Calculated longitudinal speed of sound, transverse speed of sound and density for a set of crystals that contain tellurium

For 7 crystals that contain tellurium, the longitudinal speed of sound, transverse speed of sound and density given below were computed with the unnamed plane-wave code at the PBEsol level.

\begin{tabular}{lrrrr}
\hline
crystal & structure & longitudinal speed of sound (km/s) & transverse speed of sound (km/s) & density (g/cm³) \\
\hline
Ru4Te5Se3 & R3 & 5.4 & 3.14 & 8.9 \\
Mg2Cd2TeS3 & Cm & 4.3 & 2.01 & 4.0 \\
ThSbTe & P4/nmm & 3.7 & 1.94 & 9.2 \\
ZnCdTe2 & Cm & 3.5 & 1.77 & 5.8 \\
ZnAg2GeTe2Se2 & P1 & 3.6 & 1.71 & 5.9 \\
CdPb3Te2Se2 & R3m & 3.1 & 1.59 & 8.2 \\
CdAu2SnTe4 & I-42m & 3.1 & 1.39 & 7.3 \\
\hline
\end{tabular}

The highest transverse speed of sound in the table, 3.14 km/s, belongs to Ru4Te5Se3, and the lowest, 1.39 km/s, to CdAu2SnTe4. A higher longitudinal speed of sound is, for the most part, accompanied by a higher transverse speed of sound. This tendency is not without exceptions. Although ZnAg2GeTe2Se2 has the higher longitudinal speed of sound (3.6 km/s against 3.5 km/s for ZnCdTe2), its transverse speed of sound of 1.71 km/s is lower than that of ZnCdTe2, 1.77 km/s. For the 4 entries that contain cadmium, the mean transverse speed of sound amounts to 1.69 km/s, as against 2.26 km/s for the rest. Calculations of this sort leave open whether all the crystals can be produced, as some of them have not been realised beyond theory.